Density and mean nearest-neighbour distance computed for a set of crystals of space group I4_1/amd that contain nitrogen

For this entry we calculated the density and mean nearest-neighbour distance of 6 crystals of space group I4_1/amd that contain nitrogen, using SevenNet-l3i5 as implemented in SevenNet.

```json
[
  {"crystal": "Ta2N", "density (g/cm³)": 15.3, "mean nearest-neighbour distance (Å)": 2.10},
  {"crystal": "YGaN2", "density (g/cm³)": 6.2, "mean nearest-neighbour distance (Å)": 2.06},
  {"crystal": "YAlN2", "density (g/cm³)": 5.0, "mean nearest-neighbour distance (Å)": 2.05},
  {"crystal": "YInN2", "density (g/cm³)": 6.9, "mean nearest-neighbour distance (Å)": 2.32},
  {"crystal": "W2N", "density (g/cm³)": 17.2, "mean nearest-neighbour distance (Å)": 2.07},
  {"crystal": "Ti2N", "density (g/cm³)": 4.8, "mean nearest-neighbour distance (Å)": 2.05}
]
```

For YAlN2 2.05 Å, YGaN2 2.06 Å, YInN2 2.32 Å, where one element steps down its group, the mean nearest-neighbour distance climbs steadily from one member to the next. On the whole, the mean nearest-neighbour distance goes up as the density goes up. Expect some exceptions. An exception to watch for is W2N. Its density of 17.2 g/cm³ is above the 6.9 g/cm³ of YInN2, and still its mean nearest-neighbour distance (2.07 Å) is smaller than that of YInN2 (2.32 Å).